Calculated mean nearest-neighbour distance, density and formation energy of crystals of space group P6_3mc

The mean nearest-neighbour distance, density and formation energy of 7 crystals of space group P6_3mc were computed at the SevenNet-l3i5 level with SevenNet 0.13.0. The table below gives the results. No calculation was needed for the mean atomic mass, which followed from the formula.

```
crystal   mean atomic mass (u)  mean nearest-neighbour distance (Å)  density (g/cm³)  formation energy (eV/atom)
LaAuSn                   151.5                               2.9605              9.4                      −0.881
ScAuGe                   104.9                               2.7013              9.1                      −0.731
CeCuSn                   107.5                               2.8277              7.7                      −0.469
Cd3Te2Se                 111.9                               2.7806              5.4                      −0.508
SiSn6O8                   57.9                               1.9608              5.0                      −1.581
SiGe6O8                   39.5                               1.8450              3.8                      −1.470
MgS                       28.2                               2.4665              2.0                      −1.423
```

The formation energy mostly rose with the mean nearest-neighbour distance across the table. LaAuSn and Cd3Te2Se went against this tendency. LaAuSn had the larger mean nearest-neighbour distance (2.9605 Å against 2.7806 Å), yet its formation energy (−0.881 eV/atom) was lower than that of Cd3Te2Se (−0.508 eV/atom). The highest formation energy in the table belonged to CeCuSn (−0.469 eV/atom), the lowest to SiSn6O8 (−1.581 eV/atom).